## Calculated density, lattice parameter c and volume per atom for crystals of space group P3m1

The table lists density, lattice parameter c and volume per atom for 6 crystals of space group P3m1, calculated with PBEsol+U in the unnamed code.

```
crystal  density (g/cm³)  c (Å)  volume per atom (Å³)
Pb2TeSe              6.7  6.388                38.638
Hg2TeSe              8.0  7.321                31.666
Zn2TeSe              5.5  6.806                25.271
MgZnSe2              4.2  6.714                24.308
SrCeO3               6.1  5.969                15.065
ZnCdO2               6.3  5.612                13.858
```

The volume per atom ranges from 13.858 Å³ for ZnCdO2 up to 38.638 Å³ for Pb2TeSe. There is a tendency for the lattice parameter c to be larger in crystals whose volume per atom is larger. Pb2TeSe and Zn2TeSe go against this. The volume per atom is 38.638 Å³ for Pb2TeSe and 25.271 Å³ for Zn2TeSe, while the lattice parameter c is 6.388 Å for Pb2TeSe and 6.806 Å for Zn2TeSe, so Pb2TeSe has the smaller lattice parameter c despite its larger volume per atom.